A table of maximum shift of a host atom and defect formation energy for point defects in crystals that contain tin

Here we look at 9 point defects in crystals that contain tin. For each one, PET-MAD-S 1.6 calculations in UPET gave the maximum shift of a host atom and defect formation energy shown in the table.

| crystal | crystal structure | defect | max. shift of a host atom (Å) | defect formation energy (eV) |
|---|---|---|---|---|
| SnC | P3m1 | Sn interstitial, cell of 31 atoms | 0.93 | 6.0 |
| PbSnS2 | Pmmm | S vacancy (next to 6 Pb), cell of 23 atoms | 0.16 | 2.8 |
| SiGe6Sn3 | R3m | Sn vacancy (site 2 of 3), cell of 29 atoms | 0.49 | 2.4 |
| Pt2SnTe6 | P-3m1 | Sn-on-Pt antisite, cell of 36 atoms | 0.24 | 1.1 |
| SnGeSiC | R3m | Ge-on-Si antisite, −2% biaxial strain in the (0001) plane, cell of 28 atoms | 0.06 | 0.4 |
| Ti3Sn | P6_3/mmc | Sn-on-Ti antisite, cell of 24 atoms | 0.13 | 0.1 |
| CdAuSn2 | P-3m1 | Au-on-Sn antisite, cell of 36 atoms | 0.40 | 0.1 |
| Si6GeSn | P-42m | Si-on-Ge antisite, cell of 32 atoms | 0.04 | 0.0 |
| Ge2Sn | P3m1 | F interstitial, cell of 25 atoms | 0.06 | −2.2 |

The defect formation energy ranges from −2.2 eV for the F interstitial in Ge2Sn up to 6.0 eV for the Sn interstitial in SnC. Compare the defect formation energy and maximum shift of a host atom columns: a higher defect formation energy tends to go with a larger maximum shift of a host atom. An exception is the S vacancy in PbSnS2: its defect formation energy is higher than that of the Au-on-Sn antisite in CdAuSn2 (2.8 eV against 0.1 eV), yet its maximum shift of a host atom is smaller (0.16 Å against 0.40 Å). All defects here are neutral. Their energies assume that atoms are exchanged with the pure elements.